We consider 7 films that contain oxygen. Their mean nearest-neighbour distance, electron affinity, band gap and surface energy were computed in the unnamed plane-wave code at the r2SCAN level and are listed below.

| crystal | crystal structure | film | mean nearest-neighbour distance (Å) | electron affinity (eV) | band gap (eV) | surface energy (J/m²) |
|---|---|---|---|---|---|---|
| NbGaO4(100) | I-4m2 | 7.6 Å | 1.884 | 4.09 | 3.36 | 0.71 |
| Li2O(010) | Pnma | 6.2 Å | 1.856 | 1.00 | 2.96 | 0.87 |
| GeO2(110) | rutile | 6.3 Å | 1.813 | 5.83 | 2.62 | 0.95 |
| TaAlO4(010) | Pbcn | 5.6 Å | 1.796 | 2.79 | 5.05 | 0.99 |
| MgBi2O6(100) | P4_2/mnm | 7.3 Å | 2.041 | 7.03 | 1.16 | 1.14 |
| ZnGeO3(100) | Pnma | 10.1 Å | 1.872 | 4.73 | 2.18 | 1.21 |
| SiO2(001) | rutile | 8.0 Å | 1.687 | 3.66 | 3.42 | 2.81 |

The band gap reaches its maximum for TaAlO4(010) and its minimum for MgBi2O6(100). The two values are 5.05 eV and 1.16 eV. The electron affinity and the band gap tend to move in opposite directions. Where the electron affinity is larger, the band gap is mostly smaller. Compare SiO2(001) and Li2O(010). The electron affinity of SiO2(001) is larger, at 3.66 eV against 1.00 eV. Yet its band gap is larger: 3.42 eV against 2.96 eV.